We begin with a table of 18 point defects in crystals that contain gallium. It shows the defect formation energy and maximum shift of a host atom of each crystal, calculated in UPET 0.3.1 with PET-OMat-S+D3(BJ).

```
crystal      crystal structure                                                      defect  defect formation energy (eV)  max. shift of a host atom (Å)
MgScGaO4                   R3m                                Sc vacancy, cell of 27 atoms                         13.56                          0.393
Li3AlGa2O6                C2/m           Ga-on-Li antisite (site 2 of 2), cell of 36 atoms                          5.68                          0.143
GaN                zinc blende                            N interstitial, cell of 33 atoms                          5.52                          0.638
GaP                zinc blende                            P interstitial, cell of 33 atoms                          4.33                          0.901
Al2GaP3                     Cm                  Ga vacancy (site 2 of 2), cell of 23 atoms                          3.60                          0.839
Ga8Te3Se3S2               P3m1                  Se vacancy (site 2 of 3), cell of 47 atoms                          3.01                          0.334
Ga4TeSe2S                 P3m1                          Ga-on-S antisite, cell of 32 atoms                          2.72                          0.158
Ga8Se7S                   P3m1                  Se vacancy (site 3 of 7), cell of 47 atoms                          2.71                          0.366
AlGa2In2P5                 R3m            P-on-Ga antisite (site 1 of 2), cell of 30 atoms                          2.36                          0.200
Ga2AsP                     R3m  As-on-Ga antisite (next to 3 As and 1 P), cell of 28 atoms                          2.22                          0.146
GaInTe2                  P-6m2                                In vacancy, cell of 31 atoms                          1.87                          1.344
Ga4In2As3P3                 Cm          As-on-In antisite (next to 4 As), cell of 24 atoms                          1.44                          0.074
Al2Ga2Sb3P                Amm2                            P interstitial, cell of 33 atoms                          1.39                          1.522
GaInAs2                   P3m1           As-on-In antisite (site 2 of 2), cell of 32 atoms                          1.37                          0.082
AlGa2P2N                  Imm2                            P interstitial, cell of 31 atoms                          0.74                          0.937
GaInSe2                    R3m                            H interstitial, cell of 29 atoms                          0.72                          0.667
AlGa2In3P6                P3m1           Al-on-In antisite (site 3 of 3), cell of 36 atoms                         −0.94                          0.182
Ga2SeS                   P-3m1                           Li interstitial, cell of 49 atoms                         −1.03                          0.121
```

The maximum shift of a host atom ranges from 0.074 Å for the As-on-In antisite in Ga4In2As3P3 to 1.522 Å for the P interstitial in Al2Ga2Sb3P. Knowing the maximum shift of a host atom of a crystal in this table does not allow a reliable guess at its defect formation energy. It is useful to divide the table into two groups. For the 3 crystals that contain arsenic, the mean maximum shift of a host atom is 0.101 Å. For the other crystals it is 0.583 Å.